Point defects in crystals that contain phosphorus and their distance to the site's neighbours and maximum gap near the Fermi level

Below you'll find 10 point defects in crystals that contain phosphorus with their distance to the site's neighbours and maximum gap near the Fermi level. These are calculated values. The method was PBE, run in the unnamed code.

| crystal | crystal structure | defect | mean distance to neighbours (Å) | max. gap near the Fermi level (eV) |
|---|---|---|---|---|
| OsAsP | Pmn2_1 | Te-doped, cell of 24 atoms | 2.6025 | 0.280 |
| Ga3As2P | I-4m2 | Ge-doped, cell of 30 atoms | 2.4413 | 0.545 |
| GaAlP2 | R3m | N-doped, cell of 28 atoms | 1.9744 | 0.659 |
| B2PN | P-4m2 | 25% S | 1.9331 | 0.495 |
| SrHgPBr | Pmm2 | Sb-doped, cell of 32 atoms | 2.7238 | 0.671 |
| Al4SbAsP2 | Pm | Se-doped, cell of 32 atoms | 2.5763 | 0.532 |
| Ga2AsP | Cm | 12.5% S | 2.4945 | 0.609 |
| Ga6AsP5 | Cm | Si-doped, cell of 36 atoms | 2.3879 | 0.547 |
| AlB2P3 | Cmc2_1 | Si-doped, cell of 72 atoms | 2.3118 | 0.924 |
| Ga3AsP2 | Cm | 5.56% Hg | 2.5303 | 0.834 |

The distance to the site's neighbours of Sb-doped SrHgPBr is the largest here, 2.7238 Å. The distance to the site's neighbours of B2PN with 25% S is the smallest, 1.9331 Å. I see no clear relation between distance to the site's neighbours and maximum gap near the Fermi level in this table.